Calculations with PBEsol in the unnamed code give the mean nearest-neighbour distance and maximum zone-centre phonon frequency without LO shift of the 12 crystals of three elements listed here.

\begin{tabular}{lrr}
\hline
crystal & mean nearest-neighbour distance (Å) & max. phonon at Γ, no LO shift (cm⁻¹) \\
\hline
ThCdIr (P-62m) & 2.8641 & 176.1 \\
Sr2LiPt (R3m) & 2.8499 & 415.7 \\
MgCd2Se3 (Cc) & 2.5909 & 282.7 \\
CuAgCl2 (R-3m) & 2.5551 & 218.1 \\
In6AsP5 (P3m1) & 2.5505 & 328.3 \\
Ga2CoCu (Heusler) & 2.5109 & 203.8 \\
Al2BiP (P3m1) & 2.4823 & 414.3 \\
NbMo2N3 (I4/mmm) & 2.1225 & 594.4 \\
Al5InN6 (P3m1) & 1.9075 & 838.0 \\
Nb4Cu2O11 (C2/m) & 1.8734 & 880.3 \\
HfSi3O8 (C222) & 1.8048 & 925.7 \\
Si3GeO8 (C2/m) & 1.7774 & 897.2 \\
\hline
\end{tabular}

The maximum zone-centre phonon frequency without LO shift and the mean nearest-neighbour distance broadly move in opposite directions: where the maximum zone-centre phonon frequency without LO shift is higher, the mean nearest-neighbour distance is mostly smaller. Sr2LiPt and Ga2CoCu go against this tendency. The maximum zone-centre phonon frequency without LO shift of Sr2LiPt is higher (415.7 cm⁻¹ against 203.8 cm⁻¹), while its mean nearest-neighbour distance is larger: 2.8499 Å against 2.5109 Å.